Results for strontium-doped crystals: substitution energy, distance to the site's neighbours and change in volume per atom

Using VASP at the PBEsol level, we calculated the substitution energy, distance to the site's neighbours and change in volume per atom of 9 strontium-doped crystals. The table summarizes the results.

```
crystal     crystal structure                                                               defect  substitution energy (eV)  mean distance to neighbours (Å)  change in volume (%)
LuAl2             cubic Laves                                           Sr-doped, cell of 24 atoms                      1.13                            3.299                 2.339
NaI                    I4/mmm  Sr-doped, −1.2% biaxial strain in the (001) plane, cell of 32 atoms                      0.84                            3.224                 2.427
LaB6                    Pm-3m                                           Sr-doped, cell of 56 atoms                      0.86                            3.041                 0.332
GdYPt2Bi2                 R3m                                           Sr-doped, cell of 24 atoms                      1.14                            3.011                 1.588
BaZrO3       cubic perovskite                                           Sr-doped, cell of 40 atoms                      0.19                            2.931                -0.499
Ba3Hf2SnO9             P4/mmm                                           Sr-doped, cell of 30 atoms                      0.24                            2.901                -0.625
K3GaO3                   C2/m                                           Sr-doped, cell of 28 atoms                     -0.23                            2.621                 1.976
Y2Si2O7                  C2/m                                           Sr-doped, cell of 33 atoms                      4.22                            2.510                 2.485
LuPO4                I4_1/amd                                           Sr-doped, cell of 36 atoms                      4.59                            2.418                 3.110
```

Crystals with a larger change in volume per atom tend to have a higher substitution energy as well. Sr-doped NaI departs from this trend: its change in volume per atom of 2.427 % exceeds the 1.588 % of Sr-doped GdYPt2Bi2, yet its substitution energy of 0.84 eV is lower than the 1.14 eV of Sr-doped GdYPt2Bi2. Sr-doped LuPO4 has the largest change in volume per atom in the table at 3.110 %, while Sr-doped Ba3Hf2SnO9 has the smallest at -0.625 %.